Using VASP with BLYP, we calculated the minimum direct gaps of 7 crystals that contain yttrium. The table summarises these values. The crystal structures used here had been relaxed beforehand with PBEsol. The mean atomic mass is simply worked out from the formula, so it is not a result of the calculations.

```
crystal    structure  minimum direct gap (eV)  mean atomic mass (u)
KYNiO3          Imm2                      0.4                 39.12
YCuSe2        P2_1/c                      1.0                 77.60
YZnGaO4          R3m                      2.7                 41.14
YNbO4           P2/c                      3.7                 40.97
Ca2YTaF12       C222                      4.6                 36.12
Sr2YTaF12       C222                      4.6                 42.07
Ba2YTaF12       C222                      4.8                 48.28
```

The mean atomic mass does not follow the minimum direct gap in any clear way across this table. If we separate out the 3 crystals that contain tantalum, their minimum direct gap averages 4.7 eV. For the rest, the average is 2.0 eV.